**Computed volume per atom, density of states near the Fermi level and formation energy of crystals of space group Cmmm**

Listed below are 14 crystals of space group Cmmm. For each, the volume per atom, density of states near the Fermi level and formation energy were calculated with r2SCAN-L, using VASP 6.6.1.

```
crystal	volume per atom (Å³)	DOS within 0.2 eV of the Fermi level (states/eV per atom)	formation energy (eV/atom)
Al4Ni3Cu	12.1	0.323	-0.560
Ta2SiGe	16.3	0.422	-0.066
HfTi2N	14.8	0.451	-1.085
AuPt3	16.2	1.218	0.036
AlWS4	19.0	0.601	-0.686
Ti2SiGe	15.3	0.570	-0.425
Mo2SiGe	15.1	0.860	0.177
TiTaMo4	16.2	0.602	-0.168
Al4Ni3Ag	12.9	0.325	-0.472
Al4Ni3Pt	12.5	0.384	-0.718
AuPd3	16.0	1.500	-0.039
W2SiGe	15.1	0.689	0.457
TaWMo4	16.2	0.489	-0.095
AlWSe4	22.6	0.688	-0.368
```

- W2SiGe has the highest formation energy, with 0.457 eV/atom. HfTi2N has the lowest, with −1.085 eV/atom.
- The formation energy mostly rises with the density of states near the Fermi level. Crystals with a higher density of states near the Fermi level usually show a higher formation energy.
- AlWS4 and Ta2SiGe form an exception. The density of states near the Fermi level of AlWS4 is 0.601 states/eV per atom, against 0.422 states/eV per atom for Ta2SiGe. The formation energy of AlWS4 is −0.686 eV/atom, which is lower than the −0.066 eV/atom of Ta2SiGe.
- Likewise, HfTi2N runs against the tendency when compared with Al4Ni3Cu. Its density of states near the Fermi level of 0.451 states/eV per atom is higher than the 0.323 states/eV per atom of Al4Ni3Cu. Its formation energy of −1.085 eV/atom is lower than the −0.560 eV/atom of Al4Ni3Cu.
- The 4 crystals that contain germanium have a mean formation energy of 0.036 eV/atom. The other crystals have a mean of −0.415 eV/atom.